Calculated shear modulus and volume per atom of crystals of four elements

For each of 18 crystals of four elements, the table records the shear modulus and volume per atom as calculated with PET-OMat-S in UPET.

| crystal | shear modulus (GPa) | volume per atom (Å³) |
|---|---|---|
| Mg3HgTe3S (Pmm2) | 12.72 | 32.2 |
| Mg2Cd3SeS4 (Imm2) | 36.87 | 20.3 |
| MnCoNi3Pd3 (P4mm) | 72.78 | 12.9 |
| GaB3P2N2 (P3m1) | 120.70 | 10.3 |
| ZrTiVN3 (P3m1) | 126.60 | 10.2 |
| Ga4In4SbAs7 (Amm2) | 28.01 | 27.5 |
| LiGa2CuTe4 (I-42m) | 18.35 | 29.1 |
| AlGa2As2N (Cm) | 50.12 | 18.8 |
| Ti3VW2N6 (Amm2) | 158.55 | 9.6 |
| Li2ScGaO4 (C2/m) | 54.74 | 9.8 |
| MnFe2PdPt2 (P4/mmm) | 69.76 | 14.3 |
| Li2ScTaRh4 (R-3m) | 52.02 | 14.6 |
| ScAlBr5Cl (P1) | 20.37 | 27.4 |
| Li2La2GaSi2 (Cmc2_1) | 38.23 | 21.7 |
| Al2Ga5InAs8 (Pm) | 35.66 | 24.4 |
| NbVWSi6 (I4mm) | 127.56 | 13.8 |
| TiNbCoSi2 (I-4m2) | 68.43 | 14.5 |
| Ta3NbSi4C8 (I-4m2) | 50.92 | 12.4 |

At one end of the range stands Mg3HgTe3S, with a volume per atom of 32.2 Å³. At the other stands Ti3VW2N6, with 9.6 Å³. Crystals with a larger volume per atom tend to have a lower shear modulus, although the relation is not strict.

The tendency does not hold for NbVWSi6 and Li2ScGaO4. With a volume per atom of 13.8 Å³, NbVWSi6 exceeds Li2ScGaO4 (9.8 Å³), while its shear modulus of 127.56 GPa is higher than the 54.74 GPa of Li2ScGaO4. Averaged over the 3 crystals that contain vanadium, the volume per atom is 11.2 Å³. The remaining crystals average 19.3 Å³.